The table contains 18 crystals that contain selenium together with their maximum zone-centre phonon frequency without LO shift and minimum direct gap, which were calculated with PBE in VASP. The column with the mean atomic mass was added from the formulas and was not an output of the calculations.

```
crystal	structure	max. phonon at Γ, no LO shift (cm⁻¹)	minimum direct gap (eV)	mean atomic mass (u)
Mg4TeSe2S	P3m1	350	1.6	52
ZnSe	wurtzite	203	1.2	72
MgPbSeS	Pmm2	308	0.5	86
Sc2GeSe4	I-4m2	247	0.7	68
LaAgTeSe	P2_1/c	165	0.7	113
MgPb2SeS2	Immm	207	1.4	97
PbSe	wurtzite	118	1.2	143
NbAg3Se4	P-43m	274	1.7	92
CaHgPbSe3	P-6	208	0.7	114
Y2MgSe4	spinel	239	1.3	74
KAuSeO6	P312	636	1.5	46
In2Se3	Imm2	218	0.3	93
Zn5TeSeS3	R3m	319	0.2	63
BeCd2HgSe4	Pm	461	0.5	94
Pb4SeS3	Cmmm	210	0.4	125
ScBiSeO2	I4mm	494	1.9	73
MgPbTeSe	P3m1	257	1.9	110
ZnPb2Se2S	I-4m2	225	1.0	112
```

For MgPb2SeS2 and Pb4SeS3, the maximum zone-centre phonon frequency without LO shift was nearly equal, 207 cm⁻¹ against 210 cm⁻¹, yet the minimum direct gap differed clearly, 1.4 eV against 0.4 eV. Sorting the crystals by maximum zone-centre phonon frequency without LO shift did not bring them into any recognisable order of minimum direct gap.